Below are 6 crystals that contain chlorine. Their formation energy, Poisson's ratio, shear modulus and bulk modulus come from r2SCAN+D3(BJ) calculations carried out in the unnamed plane-wave code.

| crystal | structure | formation energy (eV/atom) | Poisson's ratio | shear modulus (GPa) | bulk modulus (GPa) |
|---|---|---|---|---|---|
| HgH4C3NCl2 | P-1 | -0.316 | 0.30 | 6.0 | 13 |
| CuH12C4N20Cl2 | P4nc | -0.059 | 0.29 | 10.9 | 22 |
| KNa2Cl3 | Immm | -2.181 | 0.26 | 14.2 | 25 |
| Hg3Sb2S2Cl8 | C2/m | -0.851 | 0.31 | 11.0 | 25 |
| Hg3BiSbS2Cl8 | Cm | -0.897 | 0.33 | 11.3 | 29 |
| Hg3Bi2S2Cl8 | C2/m | -0.944 | 0.34 | 11.6 | 31 |

Of all entries, CuH12C4N20Cl2 has the highest formation energy (-0.059 eV/atom) and KNa2Cl3 has the lowest (-2.181 eV/atom). Comparing any two crystals, the one with the higher shear modulus usually has the lower formation energy. For CuH12C4N20Cl2 and HgH4C3NCl2, the shear modulus is 10.9 GPa and 6.0 GPa, and the formation energy is -0.059 eV/atom and -0.316 eV/atom. Here the crystal with the higher shear modulus has the higher formation energy, against the tendency.